# Lattice parameter b, formation energy and lattice parameter a of crystals of space group Imma

The lattice parameter b, formation energy and lattice parameter a given here for 7 crystals of space group Imma were obtained by calculation, with optB88-vdW as the method and SIESTA as the code.

\begin{tabular}{lrrr}
\hline
crystal & b (Å) & formation energy (eV/atom) & a (Å) \\
\hline
ZnSnO2 & 5.61 & -1.35 & 5.53 \\
ZnCdSnO4 & 6.51 & -1.68 & 6.23 \\
ZnGeSnO4 & 6.56 & -1.52 & 6.20 \\
ZnSnS2 & 6.98 & -0.48 & 6.94 \\
ZrSnS4 & 7.34 & -1.16 & 7.44 \\
ZnSnSe2 & 7.35 & -0.27 & 7.28 \\
LaAlO3 & 7.64 & -3.67 & 5.41 \\
\hline
\end{tabular}

The highest formation energy in this set belongs to ZnSnSe2 (-0.27 eV/atom), and the lowest formation energy belongs to LaAlO3 (-3.67 eV/atom). Across the table, crystals with a larger lattice parameter a mostly have a higher formation energy as well, although the link is not strict. One exception is ZnCdSnO4 compared with ZnSnO2. Although the lattice parameter a of ZnCdSnO4 is larger, at 6.23 Å against 5.53 Å, its formation energy of -1.68 eV/atom is lower than the -1.35 eV/atom of ZnSnO2.